Calculated elastic constant C44, transverse speed of sound and birefringence for crystals that contain magnesium

The table below holds calculated values of elastic constant C44, transverse speed of sound and birefringence for 7 crystals that contain magnesium. All of them come from PBE runs in VASP.

<table>
<tr><th>crystal</th><th>structure</th><th>C44 (GPa)</th><th>transverse speed of sound (km/s)</th><th>birefringence, extraordinary less ordinary index</th></tr>
<tr><td>MgAlInO4</td><td>R3m</td><td>70.66</td><td>3.751</td><td>-0.09</td></tr>
<tr><td>MgIn2O4</td><td>spinel</td><td>70.73</td><td>3.204</td><td>0.00</td></tr>
<tr><td>Mg2SnO4</td><td>spinel</td><td>95.98</td><td>3.767</td><td>0.00</td></tr>
<tr><td>Mg2SeS</td><td>P-4m2</td><td>26.19</td><td>2.598</td><td>0.00</td></tr>
<tr><td>Mg2SeS</td><td>P3m1</td><td>16.42</td><td>2.573</td><td>0.01</td></tr>
<tr><td>MgO</td><td>wurtzite</td><td>58.67</td><td>4.171</td><td>0.03</td></tr>
<tr><td>MgGeO3</td><td>R32</td><td>92.64</td><td>4.476</td><td>0.04</td></tr>
</table>

The table shows a tendency for the transverse speed of sound to increase with the elastic constant C44. Compare MgIn2O4 with MgO: MgIn2O4 has the higher elastic constant C44 (70.73 GPa versus 58.67 GPa) but the lower transverse speed of sound (3.204 km/s versus 4.171 km/s). Of all entries, MgGeO3 reaches the highest transverse speed of sound (4.476 km/s), while Mg2SeS (P3m1) stays at the lowest (2.573 km/s).